The table covers 14 point defects in crystals that contain oxygen. Its columns give the maximum atomic spin moment and maximum gap near the Fermi level, as calculated with HSE06 in VASP 6.6.1. All structures were first relaxed with r2SCAN. The values were then calculated on these structures.

<table>
<tr><th>crystal</th><th>crystal structure</th><th>defect</th><th>max. spin moment of an atom (μB)</th><th>max. gap near the Fermi level (eV)</th></tr>
<tr><td>InGaZnO4</td><td>R3m</td><td>Mg-doped, cell of 28 atoms</td><td>0.101</td><td>2.970</td></tr>
<tr><td>ZrSiO4</td><td>I4_1/a</td><td>Ga-doped, cell of 60 atoms</td><td>0.105</td><td>5.610</td></tr>
<tr><td>Cd2SiGeO6</td><td>R3</td><td>Bi-doped, cell of 40 atoms</td><td>0.185</td><td>1.266</td></tr>
<tr><td>LiTaO3</td><td>R3c</td><td>7.14% Te</td><td>0.254</td><td>2.792</td></tr>
<tr><td>LaOF</td><td>R-3m</td><td>Cu interstitial, cell of 25 atoms</td><td>0.289</td><td>2.968</td></tr>
<tr><td>Ti2N2O</td><td>Cmc2_1</td><td>P-doped, cell of 30 atoms</td><td>0.337</td><td>1.593</td></tr>
<tr><td>CaAl2O4</td><td>P2_1/m</td><td>3.12% P</td><td>0.352</td><td>2.230</td></tr>
<tr><td>Ba2TiSnO6</td><td>Fm-3m</td><td>4.17% P</td><td>0.354</td><td>1.259</td></tr>
<tr><td>SiO2</td><td>P4_2/mnm</td><td>Li-doped, cell of 24 atoms</td><td>0.362</td><td>5.899</td></tr>
<tr><td>Mg3Al2O6</td><td>R3m</td><td>Al vacancy (6-fold site), cell of 43 atoms</td><td>0.457</td><td>3.287</td></tr>
<tr><td>SrTiO3</td><td>I4/mcm</td><td>Rh-doped, cell of 40 atoms</td><td>0.669</td><td>1.425</td></tr>
<tr><td>Zn2Co3O8</td><td>P6_3mc</td><td>Mg-doped, cell of 26 atoms</td><td>0.801</td><td>1.739</td></tr>
<tr><td>MnSe2O6</td><td>P2_1/c</td><td>25% Sb</td><td>2.943</td><td>1.675</td></tr>
<tr><td>MgMnO2</td><td>P2_1/m</td><td>O interstitial, cell of 33 atoms</td><td>4.520</td><td>3.688</td></tr>
</table>

These crystals show no clear trend in the maximum atomic spin moment with the maximum gap near the Fermi level.